**Crystals of space group P4/mmm that contain gold and their maximum zone-centre phonon frequency without LO shift and lattice parameter c**

For 6 crystals of space group P4/mmm that contain gold, we calculated the maximum zone-centre phonon frequency without LO shift and lattice parameter c with PBEsol as implemented in CP2K.

```
crystal  max. phonon at Γ, no LO shift (cm⁻¹)   c (Å)
AgAu                                    168.4  4.1675
Co2AuSn                                 233.2  3.5492
AuPt                                    179.9  4.0645
AuPd2Sn                                 173.8  3.9301
CuAu                                    214.6  3.5614
TaAu                                    150.8  4.0815
```

In most cases, the crystals with the larger lattice parameter c have the lower maximum zone-centre phonon frequency without LO shift. The tendency does not hold for AgAu and TaAu. Although AgAu has a larger lattice parameter c, 4.1675 Å compared with 4.0815 Å, its maximum zone-centre phonon frequency without LO shift of 168.4 cm⁻¹ is higher than the 150.8 cm⁻¹ of TaAu. The maximum zone-centre phonon frequency without LO shift is highest for Co2AuSn and lowest for TaAu.